# Shear modulus, minimum optical phonon frequency, maximum zone-centre phonon frequency without LO shift and mean nearest-neighbour distance for a set of crystals that contain cadmium

This table contains shear modulus, minimum optical phonon frequency, maximum zone-centre phonon frequency without LO shift and mean nearest-neighbour distance of 17 crystals that contain cadmium. The values come from Stillinger-Weber calculations run in LAMMPS.

```
crystal	shear modulus (GPa)	min. optical phonon at Γ (cm⁻¹)	max. phonon at Γ, no LO shift (cm⁻¹)	mean nearest-neighbour distance (Å)
Zn3Cd4S7 (Imm2)	36	58	456.5	2.416
Zn5CdSe2S4 (P3m1)	34	40	455.4	2.376
Zn5CdTeS5 (P3m1)	32	36	452.1	2.391
Cd5Te2S3 (I-4m2)	28	51	374.1	2.619
CdHgS2 (Pmn2_1)	32	65	371.3	2.529
Cd4HgSe2S3 (R3m)	34	39	370.4	2.547
CdHg4S5 (R3m)	27	34	367.5	2.533
CdHg2S3 (C222)	29	70	362.2	2.531
Cd3TeS2 (P3m1)	30	58	361.9	2.566
Cd6Te3Se2S (Pm)	25	52	346.7	2.640
Cd8Te6SeS (Pmm2)	22	32	344.5	2.694
Zn3CdTe3Se (Pmm2)	23	61	299.5	2.575
Zn2Cd3Hg3Se8 (Cmm2)	26	52	294.9	2.537
Cd7HgTe2Se6 (Amm2)	26	53	249.0	2.645
Cd4Hg2Te3Se3 (P3m1)	21	25	244.7	2.675
CdHg2Se3 (C222)	23	58	237.8	2.626
HgCdTe2 (P3m1)	17	45	198.1	2.799
```

The minimum optical phonon frequency ranges from 25 cm⁻¹ for Cd4Hg2Te3Se3 to 70 cm⁻¹ for CdHg2S3. Mean nearest-neighbour distance and minimum optical phonon frequency show no consistent connection in these data. Similar mean nearest-neighbour distance does not imply similar minimum optical phonon frequency: Cd4HgSe2S3 (2.547 Å, 39 cm⁻¹) and CdHg2S3 (2.531 Å, 70 cm⁻¹) are an example.